Here 13 crystals of space group Pm-3m are listed with volume per atom and density. These values were calculated in VASP 6.6.1 with PBE. The column of mean atomic mass needs no calculation. The formula fixes it.

| crystal | mean atomic mass (u) | volume per atom (Å³) | density (g/cm³) |
|---|---|---|---|
| Na3CoMo | 44.8 | 37.8 | 2.0 |
| Mg3SiO | 23.4 | 15.0 | 2.6 |
| Zr3SbH | 79.3 | 17.8 | 7.4 |
| ScTi3N3 | 32.9 | 11.4 | 4.8 |
| NbBe3As | 39.0 | 14.4 | 4.5 |
| Mg3ZrN3 | 29.5 | 12.7 | 3.8 |
| Mg3Re2 | 89.1 | 22.6 | 6.5 |
| Zn3Bi2 | 122.8 | 30.2 | 6.8 |
| HgPt3Ru | 177.4 | 22.3 | 13.2 |
| Co4Ge | 61.7 | 15.7 | 6.5 |
| I | 126.9 | 41.4 | 5.1 |
| Zn3AuP | 84.8 | 22.8 | 6.2 |
| Hf3RuGe | 141.8 | 23.0 | 10.2 |

Of the crystals in the table, I has the largest volume per atom, at 41.4 Å³. The smallest volume per atom belongs to ScTi3N3, at 11.4 Å³. In most pairs of crystals, the one with the larger volume per atom also has the higher mean atomic mass. Compare Na3CoMo with HgPt3Ru. The volume per atom of Na3CoMo is larger: 37.8 Å³ against 22.3 Å³. The mean atomic mass of Na3CoMo is lower: 44.8 u against 177.4 u.

With PBE, calculated volumes are usually slightly larger than experiment. This makes the densities slightly too low.